## Computed mean nearest-neighbour distance, density and effective electron mass for a set of crystals that contain zirconium

Here we look at 9 crystals that contain zirconium. Their mean nearest-neighbour distance, density and effective electron mass, as listed below, are results of calculations with PBE+U, performed in the unnamed plane-wave code. The mean atomic mass is included for comparison. It is fixed by the formula and is not a computed result.

```
crystal     structure  mean nearest-neighbour distance (Å)  density (g/cm³)  electron mass (mₑ)  mean atomic mass (u)
Zr2HfSiO8        Cmm2                                 1.94             6.14                 1.0                  43.1
KLaZrTiO6        P2/m                                 2.14             5.15                 0.8                  41.3
ZrTi2Pb3O9     P4/mmm                                 2.16             7.92                 1.0                  63.5
Ba2ZrTiO6        Pmm2                                 2.16             5.93                 0.8                  51.0
SrCaZr2O6        Cmmm                                 2.19             4.87                 0.6                  40.6
Ba2ZrTiO6      P4/mmm                                 2.20             6.02                 0.7                  51.0
La2ZrPbO6         R-3                                 2.22             6.65                 1.9                  67.2
BaSrZr2O6         R3m                                 2.23             5.63                 0.6                  50.3
Sr2ZrSnO6      P4/mmm                                 2.23             5.63                 0.3                  48.1
```

Of the crystals in the table, La2ZrPbO6 has the largest effective electron mass, 1.9 mₑ, and Sr2ZrSnO6 has the smallest, 0.3 mₑ. The table suggests a connection between effective electron mass and density. Crystals with a larger effective electron mass usually show a higher density as well. The tendency does not hold for every pair. Compare KLaZrTiO6 and Ba2ZrTiO6 (P4/mmm): KLaZrTiO6 has the larger effective electron mass (0.8 mₑ against 0.7 mₑ), while its density is lower (5.15 g/cm³ against 6.02 g/cm³). Averaged over the 3 crystals that contain strontium, the effective electron mass comes to 0.5 mₑ, compared with 1.0 mₑ for the others.